Each row holds one of 11 crystals of two elements, with its elastic constant C44, Debye temperature and minimum direct gap as calculated by optB88-vdW in VASP 6.6.1.

```
crystal               C44 (GPa)  elastic Debye temperature (K)  minimum direct gap (eV)
InP (zinc blende)          40.4                            286                     0.32
SiGe (wurtzite)            44.4                            449                     0.42
SnO2 (rutile)              87.8                            512                     0.72
GeTe (R3m)                 26.2                            215                     0.83
GeO2 (rutile)             132.8                            698                     1.08
Li2Te (antifluorite)       21.6                            273                     3.22
Li2Se (antifluorite)       28.7                            386                     3.44
SiC (wurtzite)            154.2                           1152                     4.08
Li2S (antifluorite)        34.6                            597                     4.31
Li2O (antifluorite)        59.5                            963                     5.45
BN (wurtzite)             332.9                           1898                     8.35
```

- As a rule, though not without exceptions, the Debye temperature is higher where the elastic constant C44 is higher.
- SiGe and Li2S run against this tendency: SiGe has the higher elastic constant C44 (44.4 GPa against 34.6 GPa), yet its Debye temperature is lower (449 K against 597 K).
- The elastic constant C44 declines at each step of the series Li2O 59.5 GPa, Li2S 34.6 GPa, Li2Se 28.7 GPa, Li2Te 21.6 GPa, in which one element descends its group.
- At 332.9 GPa, the elastic constant C44 of BN is the highest in the table. Li2Te sits at the other end with 21.6 GPa.